The electron affinity, minimum direct gap and ionisation energy of films that contain aluminium, as calculated

Below are the electron affinity, minimum direct gap and ionisation energy of 6 films that contain aluminium, all calculated with PBE+D3(BJ) in SIESTA 5.4.2. For the geometries, I used structures relaxed with LDA.

\begin{tabular}{lrrrrr}
\hline
crystal & crystal structure & film & electron affinity (eV) & minimum direct gap (eV) & ionisation energy (eV) \\
\hline
Al3In2As3P2(11-20) & R3m & 8.1 Å & 3.991 & 1.5 & 5.200 \\
AlAs(10-10) & wurtzite & 13.8 Å & 3.700 & 1.7 & 5.228 \\
AlP(10-10) & wurtzite & 13.3 Å & 3.806 & 1.9 & 5.537 \\
Al3GaSbAs3(010) & Cm & 8.1 Å & 4.034 & 1.3 & 4.999 \\
AlGaO3(11-20) & R3c & 4.9 Å & 4.558 & 2.2 & 6.725 \\
AlB3As2P2(11-20) & R3m & 3.4 Å & 3.987 & 1.6 & 5.444 \\
\hline
\end{tabular}

The minimum direct gap and the electron affinity don't seem to be related in any clear way here. Of all the crystals here, AlGaO3(11-20) has the largest electron affinity (4.558 eV) and AlAs(10-10) the smallest (3.700 eV).